The following bulk modulus and shear modulus of 11 crystals of space group C2/m were calculated with SevenNet 0.13.0 at the SevenNet-l3i5+D3(BJ) level. Values of mean atomic mass come from the chemical formula rather than from the calculations.

```
crystal       bulk modulus (GPa)  shear modulus (GPa)  mean atomic mass (u)
Al4GeO8                   172.77                 95.4                  23.7
YInN2                     159.98                 84.5                  57.9
Y4NbBi2SbO14              150.85                 73.8                  55.1
LaMg2TaO6                 124.83                 40.2                  46.4
MgZnH4O4                   59.64                 38.8                  15.8
CaMgH4O4                   54.02                 31.8                  13.2
ZrHf2S6                    44.53                 27.9                  71.2
SbAsTe2S                   34.86                 15.7                  96.8
Mg3Bi2S2Cl8                30.90                 10.6                  55.9
Bi2Te2O                    46.49                 10.5                 137.8
LiBiCl4                    13.90                  7.9                  59.6
```

The bulk modulus ranges from 13.90 GPa for LiBiCl4 to 172.77 GPa for Al4GeO8. Where the shear modulus is higher, the bulk modulus is mostly higher too.

Compare SbAsTe2S with Bi2Te2O: the shear modulus is 15.7 GPa against 10.5 GPa, while the bulk modulus is 34.86 GPa against 46.49 GPa, so the bulk modulus of SbAsTe2S is lower despite its higher shear modulus. The 3 crystals that contain sulfur have a mean bulk modulus of 36.76 GPa, the others one of 97.81 GPa.